Calculated density, mean nearest-neighbour distance and minimum direct gap of crystals of space group P-4m2

This table covers 18 crystals of space group P-4m2. For each it gives density, mean nearest-neighbour distance and minimum direct gap, as calculated with PBEsol using VASP 6.6.1.

```
crystal        density (g/cm³)  mean nearest-neighbour distance (Å)  minimum direct gap (eV)
TaBiO4                    10.3                                 2.13                     1.29
Zr2GeSnO8                  6.3                                 2.00                     1.00
Zr2Hf4SiGeO16              7.2                                 1.86                     3.87
ZrSeO                      4.9                                 2.26                     0.82
ScNbO4                     5.4                                 2.01                     2.18
Al4Sb3P                    3.9                                 2.57                     0.72
Si3Ge4Sn                   4.5                                 2.44                     0.23
ScAl5N6                    3.3                                 1.92                     2.70
MgZn3O4                    5.0                                 1.97                     1.14
Zn3HgS4                    5.3                                 2.35                     1.10
CuAgCl2                    4.7                                 2.36                     0.29
Ga6AsP5                    4.4                                 2.36                     1.39
AlGa3Sb2As2                5.1                                 2.54                     0.31
Zn3CdTe4                   5.8                                 2.66                     1.00
Cs2Sn2I3Cl3                4.1                                 3.11                     0.23
SiC3                       3.3                                 1.69                     1.63
YTaO4                      8.2                                 2.10                     2.79
Sc2O3                      3.6                                 2.10                     1.84
```

Of these crystals, 3 contain scandium. Their mean minimum direct gap is 2.24 eV, against 1.19 eV for the others. Most pairs of crystals follow one pattern. The one with the larger minimum direct gap has the smaller mean nearest-neighbour distance. One exception is Ga6AsP5 against Zr2GeSnO8. Ga6AsP5 has the larger minimum direct gap (1.39 eV against 1.00 eV), but its mean nearest-neighbour distance is larger: 2.36 Å against 2.00 Å.